The table below holds 19 crystals that contain antimony. Its columns give the density, formation energy and net spin moment per atom. The values come from calculations with LDA in CP2K 2026.2. Mean atomic mass needs no calculation of the crystal. The formula fixes it.

```
crystal,density (g/cm³),formation energy (eV/atom),mean atomic mass (u),net moment per atom (μB)
CrSb (NiAs type),7.591,0.1926,86.9,1.334
MnNiSb (half-Heusler),8.130,-0.1213,78.5,1.333
FeNiSb (half-Heusler),8.372,0.1168,78.8,1.155
Cr2SbIBr2 (Pmm2),5.646,-0.4224,85.4,1.099
Mn2BiSbSe4I2 (Cm),6.546,-0.4342,101.0,1.000
MnSbSe2I (C2/m),6.051,-0.4162,92.3,1.000
MnBiSbTe4 (R3m),7.206,-0.0956,128.0,0.714
FeSb (NiAs type),8.864,0.0643,88.8,0.665
ScFeSb2O6 (R3m),5.505,-1.9465,44.0,0.500
ScFeBiSbO6 (R3),6.918,-1.9588,52.8,0.500
MnSb2F12 (P-1),4.599,-2.2779,35.1,0.333
VGe2SbTe5 (P3m1),6.646,-0.0890,106.2,0.231
NiSb2O6 (P-31m),6.646,-1.1902,44.2,0.222
Fe2Sb2PS (Pm),7.294,-0.3265,69.7,0.184
FeCoSb4 (Fdd2),8.577,-0.0674,100.3,0.164
NiSb2F12 (P-1),4.922,-2.1062,35.3,0.133
FeCoSb2PS (Pm),7.271,-0.3522,70.2,0.119
Mn2SbBr (R3m),6.091,0.0366,77.9,0.016
MnSbTe3 (C2/m),6.601,-0.0115,111.9,0.000
```

- The net spin moment per atom is largest for CrSb (1.334 μB). It is smallest for MnSbTe3 (0.000 μB).
- For these crystals, the density and the net spin moment per atom appear unrelated.
- Among the crystals that contain iodine, 3 in all, the mean net spin moment per atom is 1.033 μB. Among the remaining ones it is 0.475 μB.
- Mn2BiSbSe4I2 and NiSb2O6 are a useful pair. They share nearly the same density (6.546 g/cm³ and 6.646 g/cm³). Yet their net spin moment per atom is clearly different (1.000 μB and 0.222 μB).